**Computed effective hole mass, ionisation energy and electron affinity of single layers**

The table holds calculated effective hole mass, ionisation energy and electron affinity. It covers 10 single layers. The method is r2SCAN, and the program is VASP. Geometries were taken from a PBE relaxation done beforehand.

```
crystal	hole mass (mₑ)	ionisation energy (eV)	electron affinity (eV)
GeTe	0.1	4.270	3.4
PbSe	0.1	4.681	3.1
Ge2TeSe	0.2	4.410	3.3
ZrHf3Se8	0.2	5.935	5.0
ZrTiSnS6	0.3	6.769	5.9
ZrTiPtS6	0.5	6.443	5.3
Sb2Se3	0.6	5.383	4.4
Sn2BrN	0.7	5.545	4.8
GePbO2	1.8	4.801	2.1
BaGeO2	1.9	3.101	0.6
```

The electron affinity ranges from 0.6 eV for BaGeO2 to 5.9 eV for ZrTiSnS6. A higher ionisation energy tends to go with a larger electron affinity. GePbO2 and GeTe run against this tendency. The ionisation energy of GePbO2 is higher, at 4.801 eV against 4.270 eV. Yet its electron affinity is smaller, at 2.1 eV against 3.4 eV. The 4 crystals that contain germanium have a mean electron affinity of 2.4 eV. The others have a mean of 4.8 eV.